### Table: band gap, ionisation energy and electron affinity of films that contain antimony

For 9 films that contain antimony, the band gap, ionisation energy and electron affinity were calculated with PBE+D3(BJ) using VASP. The results are tabulated below. Before these runs, the structures had been relaxed using PBEsol.

```
crystal          crystal structure                     film  band gap (eV)  ionisation energy (eV)  electron affinity (eV)
GaInSb2(11-20)                P3m1                    8.9 Å            0.9                   4.736                     3.8
Al2BSbAs2(100)                Imm2                    3.9 Å            1.6                   5.359                     3.8
In5Sb2As3(110)                   –  11 Å, Sb at the surface            0.4                   4.434                     4.0
SrCdSbF(100)                P4/nmm                    8.9 Å            0.5                   3.019                     2.5
AlGa2SbAs2(010)               Imm2                    8.3 Å            0.8                   4.761                     4.0
In4SbPN2(100)                    –   8 Å, Sb at the surface            1.0                   5.017                     4.0
Al2GaSb2As(100)               Imm2                    4.2 Å            1.5                   5.162                     3.7
GaBSbAs(11-20)                 R3m                    7.7 Å            0.6                   4.832                     4.3
GaIn2Sb3(11-20)               P3m1                    9.0 Å            0.7                   4.535                     3.9
```

The band gap was largest for Al2BSbAs2(100) (1.6 eV) and smallest for In5Sb2As3(110) (0.4 eV). In most cases, a crystal with a higher ionisation energy also showed a larger band gap. Against this tendency, the band gap of GaBSbAs(11-20) (0.6 eV) was smaller than that of GaInSb2(11-20) (0.9 eV), even though GaBSbAs(11-20) had the higher ionisation energy (4.832 eV against 4.736 eV). For the 3 crystals that contain aluminium, the mean band gap came to 1.3 eV. For the remaining crystals it came to 0.7 eV.